**Surface energy, maximum atomic spin moment, mean nearest-neighbour distance and work function of films with (110) faces that contain copper**

For 9 films with (110) faces that contain copper, the surface energy, maximum atomic spin moment, mean nearest-neighbour distance and work function below were calculated with PBEsol in VASP.

```json
[
  {"crystal": "MnAl2Cu(110)", "crystal structure": "P4/mmm", "film": "7.9 Å", "surface energy (J/m²)": 1.744, "max. spin moment of an atom (μB)": 2.8, "mean nearest-neighbour distance (Å)": 2.5256, "work function (eV)": 4.657},
  {"crystal": "MgFeCuMo(110)", "crystal structure": "P4mm", "film": "5.6 Å", "surface energy (J/m²)": 1.894, "max. spin moment of an atom (μB)": 2.7, "mean nearest-neighbour distance (Å)": 2.5196, "work function (eV)": 4.108},
  {"crystal": "CoNi2Cu(110)", "crystal structure": "Pmm2", "film": "4.0 Å", "surface energy (J/m²)": 2.108, "max. spin moment of an atom (μB)": 1.8, "mean nearest-neighbour distance (Å)": 2.3647, "work function (eV)": 5.121},
  {"crystal": "FeCu(110)", "crystal structure": "P4/mmm", "film": "8.7 Å", "surface energy (J/m²)": 2.174, "max. spin moment of an atom (μB)": 2.9, "mean nearest-neighbour distance (Å)": 2.4385, "work function (eV)": 4.555},
  {"crystal": "AlCo2Cu2(110)", "crystal structure": "Imm2", "film": "4.1 Å", "surface energy (J/m²)": 1.786, "max. spin moment of an atom (μB)": 1.6, "mean nearest-neighbour distance (Å)": 2.3888, "work function (eV)": 4.818},
  {"crystal": "Ni2Cu3(110)", "crystal structure": "I4/mmm", "film": "3.5 Å", "surface energy (J/m²)": 2.151, "max. spin moment of an atom (μB)": 0.5, "mean nearest-neighbour distance (Å)": 2.3895, "work function (eV)": 4.968},
  {"crystal": "CoCuAg2(110)", "crystal structure": "P4mm", "film": "7.7 Å", "surface energy (J/m²)": 1.368, "max. spin moment of an atom (μB)": 1.7, "mean nearest-neighbour distance (Å)": 2.4821, "work function (eV)": 4.466},
  {"crystal": "CoNi2Cu2(110)", "crystal structure": "I4/mmm", "film": "5.3 Å", "surface energy (J/m²)": 2.411, "max. spin moment of an atom (μB)": 1.9, "mean nearest-neighbour distance (Å)": 2.4239, "work function (eV)": 4.898},
  {"crystal": "Mn2AlCu(110)", "crystal structure": "Pmmm", "film": "6.4 Å", "surface energy (J/m²)": 1.889, "max. spin moment of an atom (μB)": 3.3, "mean nearest-neighbour distance (Å)": 2.5559, "work function (eV)": 4.643}
]
```

The largest maximum atomic spin moment belongs to Mn2AlCu(110), the smallest to Ni2Cu3(110). The maximum atomic spin moment tends to be larger where the mean nearest-neighbour distance is larger.

MgFeCuMo(110) runs against this: its mean nearest-neighbour distance is larger than that of FeCu(110) (2.5196 Å against 2.4385 Å), but its maximum atomic spin moment is smaller (2.7 μB against 2.9 μB). The maximum atomic spin moment averages 1.4 μB over the 3 crystals that contain nickel and 2.5 μB over all others.